Computed change in volume per atom and distance to the site's neighbours of point defects in crystals that contain oxygen

The table below lists the change in volume per atom and distance to the site's neighbours of 12 point defects in crystals that contain oxygen, calculated with MACE-MPA-0 in MACE 0.3.16.

```json
[
  {"crystal": "BaHf2PbO6", "crystal structure": "Pmm2", "defect": "4.17% N", "change in volume (%)": 0.28, "mean distance to neighbours (Å)": 2.11},
  {"crystal": "Ba2SrTi3O9", "crystal structure": "Amm2", "defect": "5.56% N", "change in volume (%)": -0.09, "mean distance to neighbours (Å)": 1.96},
  {"crystal": "ReW2O9", "crystal structure": "Cmmm", "defect": "Cl-doped, cell of 24 atoms", "change in volume (%)": 3.11, "mean distance to neighbours (Å)": 2.50},
  {"crystal": "CrIn2TeO8", "crystal structure": "Cmmm", "defect": "N-doped, cell of 24 atoms", "change in volume (%)": 1.12, "mean distance to neighbours (Å)": 1.80},
  {"crystal": "HfO2", "crystal structure": "rutile", "defect": "6.25% F", "change in volume (%)": 1.05, "mean distance to neighbours (Å)": 2.27},
  {"crystal": "ZrHf3O8", "crystal structure": "I-42m", "defect": "Cu-doped, cell of 24 atoms", "change in volume (%)": -0.53, "mean distance to neighbours (Å)": 1.96},
  {"crystal": "GeO2", "crystal structure": "P3_121", "defect": "N-doped, cell of 27 atoms", "change in volume (%)": 2.09, "mean distance to neighbours (Å)": 1.77},
  {"crystal": "Mg2ZnCdO4", "crystal structure": "Amm2", "defect": "In-doped, cell of 32 atoms", "change in volume (%)": 2.48, "mean distance to neighbours (Å)": 2.12},
  {"crystal": "Al2O3", "crystal structure": "C2/m", "defect": "12.5% Ge", "change in volume (%)": 1.27, "mean distance to neighbours (Å)": 1.81},
  {"crystal": "In2CdO4", "crystal structure": "spinel", "defect": "25% Mg", "change in volume (%)": -2.45, "mean distance to neighbours (Å)": 2.16},
  {"crystal": "Mg3ZnO4", "crystal structure": "Cmmm", "defect": "Al-doped, cell of 48 atoms", "change in volume (%)": 0.14, "mean distance to neighbours (Å)": 2.00},
  {"crystal": "Ta3NbN4O4", "crystal structure": "Cm", "defect": "12.5% C", "change in volume (%)": 0.50, "mean distance to neighbours (Å)": 1.99}
]
```

In2CdO4 with 25% Mg shows the smallest change in volume per atom (−2.45 %), and Cl-doped ReW2O9 the largest (3.11 %). I see no clear relation between the change in volume per atom and the distance to the site's neighbours in this table.